The following outward shift of the neighbours, defect formation energy and maximum shift of a host atom of 12 point defects in crystals that contain sulfur come from calculations I ran in VASP with PBE.

\begin{tabular}{lrrrrr}
\hline
crystal & crystal structure & defect & mean outward shift of neighbours (Å) & defect formation energy (eV) & max. shift of a host atom (Å) \\
\hline
Cr4AlCuS8 & F-43m & S vacancy (next to 3 Cr and 1 Cu), cell of 27 atoms & 0.21 & 2.955 & 0.5 \\
Cd2HgSeS2 & P3m1 & Hg-on-Se antisite, +1.6\% biaxial strain in the (0001) plane, cell of 24 atoms & 0.16 & 1.894 & 0.4 \\
Mg4ZnS5 & C2/m & Mg vacancy (site 1 of 2), cell of 29 atoms & 0.09 & 4.983 & 0.1 \\
Zn4CdS5 & R3m & Zn vacancy (site 4 of 4), cell of 29 atoms & 0.01 & 4.036 & 0.1 \\
Hf2S & P6\_3/mmc & Hf vacancy, cell of 23 atoms & 0.01 & 1.295 & 0.1 \\
GaInCu2S4 & I-4 & Cu vacancy (site 1 of 2), cell of 31 atoms & -0.04 & 0.719 & 0.1 \\
Zn4CdSeS4 & R3m & Zn vacancy (site 1 of 4), cell of 29 atoms & -0.04 & 3.341 & 0.2 \\
Sr2SnS4 & Ama2 & S-on-Sn antisite, cell of 28 atoms & -0.11 & 3.078 & 0.5 \\
Ge3SnSe3S & R3m & Se vacancy (site 2 of 3), cell of 31 atoms & -0.12 & 2.166 & 0.2 \\
Cd4Hg2TeS5 & Cm & S vacancy (site 3 of 5), cell of 23 atoms & -0.12 & 1.340 & 1.6 \\
MgZn2CdS4 & P3m1 & Cd vacancy, cell of 31 atoms & -0.15 & 3.661 & 0.2 \\
Ge4SnTe4S & R3m & Ge-on-Te antisite (site 1 of 4), cell of 30 atoms & -0.28 & 1.651 & 0.3 \\
\hline
\end{tabular}

The outward shift of the neighbours and the maximum shift of a host atom do not follow each other in any clear way here. Among the 3 entries that contain tin, the outward shift of the neighbours averages -0.17 Å. The remaining crystals average 0.01 Å. The outward shift of the neighbours ranges from -0.28 Å for the Ge-on-Te antisite in Ge4SnTe4S to 0.21 Å for the S vacancy in Cr4AlCuS8. The defects are neutral, and their energies are for atoms exchanged with the pure elements.